**A table of density and mean nearest-neighbour distance for crystals that contain titanium**

For 20 crystals that contain titanium we list here the density and mean nearest-neighbour distance, which were obtained from calculations with r2SCAN, carried out in VASP 6.6.1. The mean atomic mass is listed alongside the calculated values, although it follows simply from the composition given by the formula.

```
crystal         structure  mean atomic mass (u)  density (g/cm³)  mean nearest-neighbour distance (Å)
Ti4Ni4Si3Ge            Pm                    49            6.130                               2.3949
Hf2Ti2MoN5           Imm2                    62            9.790                               2.1598
NaLaTi2O6          P4/mmm                    35            5.019                               2.0841
BaSrZrTiO6       P4_2/mmc                    46            5.692                               2.1629
HfTi2VSi4Ge4         C222                    61            6.702                               2.5619
TiW3                 Ama2                   150           15.394                               2.5955
Ti2FeRuO6              Cm                    35            4.099                               1.8703
TiRu2BiO6              R3                    55            7.809                               2.0172
HfTiW2O8             Cmmm                    60            8.800                               1.9922
TiCr2         cubic Laves                    51            6.391                               2.5458
TiSiO4             I4_1md                    23            4.256                               1.7883
HfTi2C3            I4/mmm                    52            7.793                               2.1535
TiSe            CsCl type                    63            6.425                               2.7715
TiVO4              I4_1md                    27            4.439                               1.8582
ZrTiCo2Sb2          P-4m2                    83            7.824                               2.5751
TiNbSi2              Pmmm                    49            5.411                               2.5929
TiMoN2                 Cc                    43            7.195                               2.1331
Ti4TaC5              R-3m                    43            6.912                               2.1741
TiNbCN                 Cm                    42            6.632                               2.1521
Hf2TiNbSe8           Cmm2                    94            6.363                               2.5377
```

A tendency can be seen between the two properties, in that a larger mean nearest-neighbour distance usually comes with a higher mean atomic mass. Compare Ti4TaC5 and HfTiW2O8. Although the mean nearest-neighbour distance of Ti4TaC5 is larger (2.1741 Å against 1.9922 Å), its mean atomic mass (43 u) is lower than the 60 u of HfTiW2O8. The mean nearest-neighbour distances range from 1.7883 Å for TiSiO4 up to 2.7715 Å for TiSe.